Crystals that contain sulfur: calculated band gaps

The following table gives calculated values for the band gaps of 6 crystals that contain sulfur. The calculations were carried out in VASP with SCAN+rVV10. It should be mentioned that the crystal structures were taken from an earlier relaxation with r2SCAN+D3(BJ). Only the mean atomic mass is not a calculated quantity here, as it follows from the formula.

| crystal | structure | band gap (eV) | mean atomic mass (u) |
|---|---|---|---|
| TaNbS4 | P-3m1 | 0.00 | 67.0 |
| CS2 | R-3c | 3.14 | 25.4 |
| TaNb3S8 | Imm2 | 0.00 | 59.7 |
| Nb4TeS7 | P3m1 | 0.00 | 60.3 |
| H9C12S2NO | P2_1/c | 2.82 | 9.9 |
| H16C11S2 | P-1 | 1.89 | 7.3 |

The 3 crystals that contain niobium have a mean band gap of 0.00 eV, while the others have a mean of 2.62 eV. There is a general tendency for the band gap to be smaller where the mean atomic mass is higher. The trend does not hold for CS2 and H16C11S2. Although the mean atomic mass of CS2 is higher (25.4 u compared with 7.3 u), its band gap of 3.14 eV is larger than the 1.89 eV of H16C11S2.